Crystals that contain indium: mean nearest-neighbour distance, formation energy and density

Below are mean nearest-neighbour distance, formation energy and density of 6 crystals that contain indium. The values come from WC calculations run in SIESTA. Atomic masses were taken from the formulas. They are not calculation output.

```
crystal    structure  mean nearest-neighbour distance (Å)  formation energy (eV/atom)  density (g/cm³)  mean atomic mass (u)
AlInO3           R-3                                 1.95                      -2.427             5.87                 37.96
Sc2AlInO6         R3                                 1.99                      -2.990             4.88                 32.77
GaIn3O6           R3                                 2.06                      -1.666             6.97                 51.02
In4NiCu         I422                                 2.72                      -0.025             8.67                 96.92
In3Ag2Au        Amm2                                 2.92                      -0.015            10.38                126.19
BaInBi      P6_3/mmc                                 3.31                      -0.592             6.96                153.71
```

Density is highest for In3Ag2Au, at 10.38 g/cm³, and lowest for Sc2AlInO6, at 4.88 g/cm³. A higher formation energy generally goes with a higher density, though not in every case. Compare BaInBi and GaIn3O6: formation energy is -0.592 eV/atom and -1.666 eV/atom, density is 6.96 g/cm³ and 6.97 g/cm³. So BaInBi has the higher formation energy but the lower density. Averaged over the 3 crystals that contain oxygen, density is 5.91 g/cm³. Over the remaining crystals it is 8.67 g/cm³.